# Crystals that contain zinc: band gap and effective electron mass

Below are the band gap and effective electron mass of 12 crystals that contain zinc. The values come from PBE calculations done in CP2K 2026.2, not from measurement. Before these calculations, the structures had been relaxed with LDA.

```
crystal	band gap (eV)	electron mass (mₑ)
Na2Zn3Te4 (P-43m)	1.1	0.1
NaLiZn3Te4 (P-43m)	1.2	0.1
LuZn3As2P (P-6m2)	0.8	0.1
NaLiZn3Te4 (F-43m)	1.3	0.1
Li2Zn3Te4 (P-43m)	1.6	0.1
MgZn4S5 (R3m)	2.4	0.2
InGaZnO4 (R3m)	1.3	0.2
MgZn2CdO4 (P4mm)	0.4	0.2
ZnAlGaO4 (R3m)	2.1	0.3
ScZnAlO4 (R3m)	3.4	0.4
CsZnBAs2O8 (P-1)	3.7	0.5
TiZnWO6 (Cm)	2.7	1.5
```

Of all entries, CsZnBAs2O8 has the largest band gap (3.7 eV), while MgZn2CdO4 has the smallest (0.4 eV). As a rule, the effective electron mass tends to be larger where the band gap is larger. Against the tendency, the effective electron mass of NaLiZn3Te4 (F-43m) is smaller than that of MgZn2CdO4 (0.1 mₑ against 0.2 mₑ), even though NaLiZn3Te4 (F-43m) has the larger band gap (1.3 eV against 0.4 eV).